Using Quantum ESPRESSO with PBE, the band gap, electron affinity and ionisation energy were calculated for each of 10 films with (110) faces, and the table records the results. All crystal structures had been relaxed beforehand with PBEsol.

| crystal | crystal structure | film | band gap (eV) | electron affinity (eV) | ionisation energy (eV) |
|---|---|---|---|---|---|
| BaTe(110) | rock salt | 19.7 Å | 1.248 | 2.69 | 3.9 |
| SrTe(110) | rock salt | 18.7 Å | 1.444 | 2.70 | 4.1 |
| AlN(110) | – | 9 Å, Al at the surface | 1.052 | 3.48 | 4.5 |
| Pb5Te2Se3(110) | C2/m | 8.3 Å | 0.939 | 3.71 | 4.6 |
| GaAs(110) | zinc blende | 6.0 Å | 0.220 | 4.75 | 5.0 |
| InTe(110) | C2/m | 8.3 Å | 0.431 | 4.71 | 5.1 |
| Sn2IF3(110) | Cmcm | 12.2 Å | 2.705 | 2.61 | 5.3 |
| Si4AsN3O2(110) | – | 9 Å, As at the surface | 0.880 | 4.58 | 5.5 |
| AlP(110) | zinc blende | 5.8 Å | 0.391 | 5.19 | 5.6 |
| Si4PN3O2(110) | – | 9 Å, P at the surface | 1.948 | 3.85 | 5.8 |

Reading down the column, we found the largest electron affinity for AlP(110) (5.19 eV) and the smallest electron affinity for Sn2IF3(110) (2.61 eV). As a rule, though not without exceptions, the crystals with the larger band gap were those with the smaller electron affinity. For Si4PN3O2(110) compared with BaTe(110), the tendency was reversed. The band gap was 1.948 eV against 1.248 eV, while the electron affinity was 3.85 eV against 2.69 eV, so Si4PN3O2(110) had the larger band gap and still the larger electron affinity.